The following table summarises effective hole mass and band gap for 12 crystals of space group Pmm2. The values were computed in GPAW 26.7.0 at the PBE level. The crystal structures had been relaxed beforehand with PBEsol. The column of mean atomic mass is derived from the chemical formula alone.

| crystal | hole mass (mₑ) | band gap (eV) | mean atomic mass (u) |
|---|---|---|---|
| Zr3TiO8 | 1.59 | 2.644 | 37 |
| CaTi2SnO6 | 1.21 | 1.789 | 35 |
| Al5InP6 | 0.45 | 1.412 | 36 |
| Ta3SbO10 | 2.11 | 1.361 | 59 |
| Al5InAs6 | 0.37 | 1.287 | 58 |
| Ba3CdSn4O12 | 1.70 | 1.129 | 60 |
| AlInAsP | 0.19 | 1.107 | 62 |
| Al5InSb6 | 0.17 | 1.069 | 82 |
| YScAl2N4 | 0.43 | 0.813 | 30 |
| Zr3TiS8 | 0.39 | 0.799 | 48 |
| Ga8SbAs6P | 0.08 | 0.423 | 73 |
| MgZnHg2Te4 | 0.11 | 0.384 | 125 |

The effective hole mass and the band gap tend to rise together, with a larger effective hole mass usually accompanied by a larger band gap. An exception is seen for Ba3CdSn4O12 and Al5InP6: Ba3CdSn4O12 has the larger effective hole mass of the two (1.70 mₑ against 0.45 mₑ), yet its band gap is smaller (1.129 eV against 1.412 eV).